## Lattice parameter a and band gap of crystals of space group I4/mcm

The table below lists the lattice parameter a and band gap of 9 crystals of space group I4/mcm, all calculated with optB88-vdW in CP2K 2026.2.

| crystal | a (Å) | band gap (eV) |
|---|---|---|
| KAgF4 | 5.83 | 1.7 |
| SrSnO3 | 5.73 | 1.6 |
| InTlS2 | 7.91 | 0.9 |
| InTlSe2 | 8.19 | 0.7 |
| InTlTe2 | 8.67 | 0.4 |
| Ti2Rh | 6.04 | 0.0 |
| Al2Cu | 6.11 | 0.0 |
| Hf2Rh | 6.42 | 0.0 |
| Zr2Rh | 6.53 | 0.0 |

Of the crystals listed, 3 contain rhodium. Their mean band gap is 0.0 eV, while the others have a mean of 0.9 eV. No clear pattern connects band gap with lattice parameter a across the table.